We calculated the mean nearest-neighbour distance, surface energy, density of states near the Fermi level and work function of 6 films with (11-20) faces that contain copper with PBE in the unnamed plane-wave code. The table gives the values.

| crystal | crystal structure | film | mean nearest-neighbour distance (Å) | surface energy (J/m²) | DOS within 0.2 eV of the Fermi level (states/eV per atom) | work function (eV) |
|---|---|---|---|---|---|---|
| Zn2Cu5(11-20) | R-3m | 3.9 Å | 2.50 | 1.353 | 0.38 | 4.11 |
| CoCuSi4(11-20) | R-3m | 3.9 Å | 2.33 | 1.183 | 0.41 | 4.52 |
| Al4NiCu2(11-20) | R3m | 6.9 Å | 2.53 | 1.174 | 0.52 | 4.18 |
| ZnCuS2(11-20) | P3m1 | 5.6 Å | 2.23 | 0.435 | 0.53 | 5.78 |
| Cu2TeSe(11-20) | P-6m2 | 10.1 Å | 2.47 | 0.207 | 0.61 | 5.03 |
| FeCuSeO(11-20) | P3m1 | 3.5 Å | 2.01 | 0.167 | 0.96 | 5.25 |

Ranking the crystals by surface energy and by density of states near the Fermi level gave opposite sequences, with no exceptions. The density of states near the Fermi level ranged from 0.38 states/eV per atom for Zn2Cu5(11-20) to 0.96 states/eV per atom for FeCuSeO(11-20), so these two crystals had the lowest and the highest density of states near the Fermi level in the set.